### Crystals of space group P-6m2: densities of states near the Fermi level

For 8 crystals of space group P-6m2, densities of states near the Fermi level were calculated with FLEUR MaX-R8.1 at the LDA level, and the results are collected below. The crystal structures used here had been relaxed beforehand with rev-vdW-DF2. The column of mean atomic masses follows from each formula and needs no calculation.

| crystal | mean atomic mass (u) | DOS within 0.2 eV of the Fermi level (states/eV per atom) |
|---|---|---|
| WAsF | 92.59 | 0.87 |
| Co2SeSO | 48.98 | 0.85 |
| TiReS4 | 60.39 | 0.70 |
| NbMoTe2Se2 | 100.33 | 0.59 |
| TaWTe2Se2 | 129.66 | 0.55 |
| ReMoTe2Se2 | 115.88 | 0.50 |
| PtMoTe4 | 133.57 | 0.45 |
| NbPF | 47.63 | 0.43 |

For density of states near the Fermi level, the range runs from 0.43 states/eV per atom for NbPF up to 0.87 states/eV per atom for WAsF. As far as this table goes, knowing the mean atomic mass says little about the density of states near the Fermi level. For the rest of the table the mean density of states near the Fermi level is 0.71 states/eV per atom, whereas the 4 crystals that contain tellurium average 0.52 states/eV per atom.